**Results on band gaps for crystals of space group P-6m2**

For 8 crystals of space group P-6m2, band gaps were calculated with VASP at the B3LYP level, and the results are collected below. These results rest on structures relaxed earlier with rev-vdW-DF2. As for the mean atomic mass, it is given by the formula rather than computed.

| crystal | band gap (eV) | mean atomic mass (u) |
|---|---|---|
| BN | 6.08 | 12.41 |
| GaN | 2.90 | 41.87 |
| WTeSe | 1.44 | 130.14 |
| ZnSnS2 | 1.42 | 62.05 |
| CdSnS2 | 1.39 | 73.81 |
| HgSnS2 | 1.10 | 95.86 |
| MgSnS2 | 0.81 | 51.78 |
| B2SbN | 0.00 | 39.35 |

In this table, band gap and mean atomic mass show no clear relation to each other. Averaged over the 3 crystals that contain nitrogen, the band gap is 2.99 eV, compared with 1.23 eV for all others.